### Computed values of bulk modulus and shear modulus: crystals that contain phosphorus

Calculations with PBEsol in the unnamed plane-wave code gave the bulk modulus and shear modulus shown here for 12 crystals that contain phosphorus.

| crystal | structure | bulk modulus (GPa) | shear modulus (GPa) |
|---|---|---|---|
| RuOsP4 | P2_1/c | 217.5 | 155.8 |
| Mo3AsP2 | P-62c | 225.0 | 130.4 |
| TiTaMoP3 | P3m1 | 193.4 | 113.6 |
| Ga6SbAsP4 | Cm | 75.2 | 46.6 |
| Ga6Sb2AsP3 | Pm | 68.2 | 41.9 |
| Al6SbAsP4 | Cm | 77.4 | 41.1 |
| Ga4SbAs2P | R3m | 65.8 | 38.3 |
| Ga3CuP2Te2 | P-4m2 | 69.1 | 35.7 |
| AlIn3P3N | P3m1 | 79.8 | 34.1 |
| Al6Sb3As2P | P31m | 62.4 | 32.8 |
| GaSb3P4 | Cm | 38.5 | 29.0 |
| In5Sb2P3 | I-4m2 | 55.0 | 25.6 |

Across the table, the bulk modulus ranges from 38.5 GPa for GaSb3P4 to 225.0 GPa for Mo3AsP2. A higher bulk modulus mostly goes with a higher shear modulus in this set. Against the trend, AlIn3P3N, although its bulk modulus (79.8 GPa) is higher than that of Ga6Sb2AsP3 (68.2 GPa), has a shear modulus of 34.1 GPa, which is lower than the 41.9 GPa of Ga6Sb2AsP3. Averaged over the 7 crystals that contain antimony, the bulk modulus is 63.2 GPa. Over the others it is 157.0 GPa.